Calculations with LAK in VASP give the minimum direct gaps of the 12 crystals of four elements listed here. The geometries come from an earlier relaxation with PBEsol. Unlike the other columns, the mean atomic mass is not calculated but taken from the formula of each crystal.

```
crystal              mean atomic mass (u)  minimum direct gap (eV)
InSi2PO8 (I-4m2)                     27.5                      0.7
SrCaTi2O6 (P4mm)                     31.9                      3.2
Na2IBrO6 (Cm)                        34.9                      4.5
ScZn2S3F (P-6m2)                     41.6                      2.3
BaTiSO2 (P4/mmm)                     49.9                      1.3
KLiTa2O6 (R3)                        50.4                      3.6
TaNb2BiO10 (P-4)                     52.6                      1.4
YGaIn2N4 (P3m1)                      55.5                      1.1
Ba2LaTaO6 (C2/m)                     69.1                      4.5
SrHf2PbO6 (P4/mmm)                   74.8                      3.9
Rb4TiPtBr12 (P-3m1)                  85.8                      1.8
SnPb3Te2Se2 (C2/m)                  144.2                      0.7
```

No consistent pattern links the mean atomic mass to the minimum direct gap in these data. The 8 crystals that contain oxygen have a mean minimum direct gap of 2.9 eV, compared with 1.5 eV for the others. Although their mean atomic mass is almost identical, at 49.9 u for BaTiSO2 and 50.4 u for KLiTa2O6, the two differ clearly in minimum direct gap, with 1.3 eV and 3.6 eV.